### Table of density of states near the Fermi level, distance to the site's neighbours and maximum atomic spin moment for point defects in crystals that contain iron

Calculated here with r2SCAN in the unnamed plane-wave code: density of states near the Fermi level, distance to the site's neighbours and maximum atomic spin moment of 12 point defects in crystals that contain iron, one row per crystal.

<table>
<tr><th>crystal</th><th>crystal structure</th><th>defect</th><th>DOS within 0.4 eV of the Fermi level (states/eV per atom)</th><th>mean distance to neighbours (Å)</th><th>max. spin moment of an atom (μB)</th></tr>
<tr><td>AlFeCo2</td><td>Heusler</td><td>Ga-doped, cell of 32 atoms</td><td>0.39</td><td>2.455</td><td>3.0</td></tr>
<tr><td>AlFe3</td><td>Fm-3m</td><td>25% Pb</td><td>0.72</td><td>2.642</td><td>2.8</td></tr>
<tr><td>GaFeCo2</td><td>Heusler</td><td>Sn-doped, cell of 32 atoms</td><td>0.42</td><td>2.528</td><td>3.0</td></tr>
<tr><td>FeNi</td><td>P4/mmm</td><td>Au-doped, cell of 32 atoms</td><td>0.61</td><td>2.596</td><td>3.0</td></tr>
<tr><td>Fe2As</td><td>P4/nmm</td><td>Pt-doped, cell of 24 atoms</td><td>0.56</td><td>2.662</td><td>3.0</td></tr>
<tr><td>FePt3</td><td>P4/mmm</td><td>Ag-doped, cell of 32 atoms</td><td>0.68</td><td>2.769</td><td>3.6</td></tr>
<tr><td>BaFeO3</td><td>P6_3/mmc</td><td>Ru-doped, cell of 30 atoms</td><td>0.22</td><td>1.962</td><td>3.8</td></tr>
<tr><td>Fe2O3</td><td>R-3c</td><td>P-doped, cell of 40 atoms</td><td>0.29</td><td>2.121</td><td>4.0</td></tr>
<tr><td>Fe</td><td>fcc</td><td>3.7% Co</td><td>0.88</td><td>2.573</td><td>2.9</td></tr>
<tr><td>GaFe3</td><td>Cu3Au type</td><td>Ge-doped, cell of 32 atoms</td><td>0.43</td><td>2.575</td><td>2.6</td></tr>
<tr><td>FeNi3</td><td>Cu3Au type</td><td>W-doped, cell of 32 atoms</td><td>0.66</td><td>2.538</td><td>3.2</td></tr>
<tr><td>Fe11Si5</td><td>Pm-3m</td><td>20% Sb</td><td>0.63</td><td>2.610</td><td>2.9</td></tr>
</table>

There is a general tendency for a higher density of states near the Fermi level to come with a larger distance to the site's neighbours. An exception is Fe with 3.7% Co against Pt-doped Fe2As. Its density of states near the Fermi level is higher (0.88 states/eV per atom against 0.56 states/eV per atom), yet its distance to the site's neighbours is smaller (2.573 Å against 2.662 Å). Looking down the density of states near the Fermi level column, the values run from 0.22 states/eV per atom for Ru-doped BaFeO3 to 0.88 states/eV per atom for Fe with 3.7% Co.